## Selected crystals of space group P2_1/m: calculated formation energy, density and volume per atom

Listed below are 7 crystals of space group P2_1/m with their formation energy, density and volume per atom. All values were computed with r2SCAN+rVV10 using VASP.

| crystal | formation energy (eV/atom) | density (g/cm³) | volume per atom (Å³) |
|---|---|---|---|
| Ge2TeSe | −0.097 | 5.60 | 26.069 |
| Ge4TeSe3 | −0.152 | 5.47 | 24.855 |
| Sn2TeSe | −0.361 | 6.18 | 29.833 |
| GeSnSeS | −0.382 | 5.17 | 24.277 |
| W2Se3S | −0.691 | 8.78 | 20.070 |
| CrCoS2Br2 | −0.892 | 4.44 | 20.867 |
| Mo2SeS3 | −0.978 | 5.41 | 18.765 |

Extremes of formation energy: maximum −0.097 eV/atom (Ge2TeSe), minimum −0.978 eV/atom (Mo2SeS3). A larger volume per atom mostly goes with a higher formation energy in these crystals. A deviation: Sn2TeSe has volume per atom 29.833 Å³ and formation energy −0.361 eV/atom, while Ge2TeSe has volume per atom 26.069 Å³ and formation energy −0.097 eV/atom. Although the volume per atom of Sn2TeSe is larger, its formation energy is lower. Crystals that contain sulfur (4 in the table) average −0.736 eV/atom in formation energy, against −0.203 eV/atom for the others.